### Films that contain nickel: work function, density of states near the Fermi level and net spin moment per atom

The 13 films that contain nickel in the following table were each treated with optB88-vdW in SIESTA, and the table shows the calculated work function, density of states near the Fermi level and net spin moment per atom. Structural relaxation was done beforehand, with PBEsol.

\begin{tabular}{lrrrrr}
\hline
crystal & crystal structure & film & work function (eV) & DOS within 0.2 eV of the Fermi level (states/eV per atom) & net moment per atom (μB) \\
\hline
Ba3Ni3Cl4F14(11-20) & – & 11 Å, Cl at the surface & 5.857 & 0.32 & 0.12 \\
FeNiPt2(110) & Pmmm & 4.3 Å & 5.166 & 1.20 & 1.15 \\
CoNiPt(010) & Imm2 & 8.9 Å & 4.948 & 1.29 & 0.95 \\
Fe2NiPt(110) & Pmmm & 8.5 Å & 4.938 & 0.85 & 1.67 \\
CoNi2(0001) & – & 12 Å, Ni at the surface & 4.910 & 1.28 & 0.99 \\
Co4NiPt2(100) & C2/m & 12.7 Å & 4.884 & 1.24 & 1.20 \\
FeNi2(001) & P2/m & 12.1 Å & 4.867 & 1.00 & 1.32 \\
Ba3Ni3Br4F14(11-20) & – & 11 Å, Br at the surface & 4.774 & 0.46 & 0.22 \\
AlNi3(111) & Cu3Au type & 4.1 Å & 4.773 & 1.20 & 0.23 \\
CoNi2Cu2(110) & I4/mmm & 7.0 Å & 4.734 & 0.94 & 0.56 \\
NiCu2Pt(010) & C2/m & 6.6 Å & 4.724 & 0.94 & 0.10 \\
MnFeNiPd(110) & P4mm & 3.8 Å & 4.522 & 0.88 & 2.01 \\
CoNiCu(100) & Imm2 & 4.9 Å & 4.302 & 1.35 & 0.78 \\
\hline
\end{tabular}

No clear trend links the net spin moment per atom to the density of states near the Fermi level in these results. Averaged over the 4 crystals that contain iron, the net spin moment per atom is 1.54 μB. The remaining crystals average 0.57 μB. The largest net spin moment per atom here is that of MnFeNiPd(110), 2.01 μB, and the smallest is found for NiCu2Pt(010), 0.10 μB.